## Results: density of states near the Fermi level and work function of films that contain gallium

The table below lists the density of states near the Fermi level and work function of 7 films that contain gallium, as calculated with PBEsol in SIESTA 5.4.2. Prior to these calculations, the structures had been relaxed using r2SCAN.

```json
[
  {"crystal": "LuGa3(111)", "crystal structure": "Cu3Au type", "film": "12.0 Å", "DOS within 0.2 eV of the Fermi level (states/eV per atom)": 0.4, "work function (eV)": 3.97},
  {"crystal": "ZnGaAu(10-10)", "crystal structure": "P-62m", "film": "12.5 Å", "DOS within 0.2 eV of the Fermi level (states/eV per atom)": 0.4, "work function (eV)": 4.36},
  {"crystal": "AlGa8Ni6(10-11)", "crystal structure": "R-3", "film": "11.1 Å", "DOS within 0.2 eV of the Fermi level (states/eV per atom)": 0.4, "work function (eV)": 4.44},
  {"crystal": "YGaPt(10-10)", "crystal structure": "P-62m", "film": "18.9 Å", "DOS within 0.2 eV of the Fermi level (states/eV per atom)": 0.7, "work function (eV)": 2.93},
  {"crystal": "GaFe(110)", "crystal structure": "CsCl type", "film": "8.1 Å", "DOS within 0.2 eV of the Fermi level (states/eV per atom)": 0.8, "work function (eV)": 4.45},
  {"crystal": "GaFe3(311)", "crystal structure": "Cu3Au type", "film": "6.5 Å", "DOS within 0.2 eV of the Fermi level (states/eV per atom)": 0.8, "work function (eV)": 4.11},
  {"crystal": "TiGaNi(10-10)", "crystal structure": "P-62m", "film": "5.8 Å", "DOS within 0.2 eV of the Fermi level (states/eV per atom)": 1.2, "work function (eV)": 3.94}
]
```

- For the crystals listed here, the work function and the density of states near the Fermi level appear to be unrelated.
- For AlGa8Ni6(10-11) and GaFe(110), the work functions agree closely (4.44 eV and 4.45 eV), while the density of states near the Fermi level is 0.4 states/eV per atom for the first and 0.8 states/eV per atom for the second.
- Of the crystals listed, GaFe(110) has the largest work function, 4.45 eV, and YGaPt(10-10) has the smallest work function, 2.93 eV.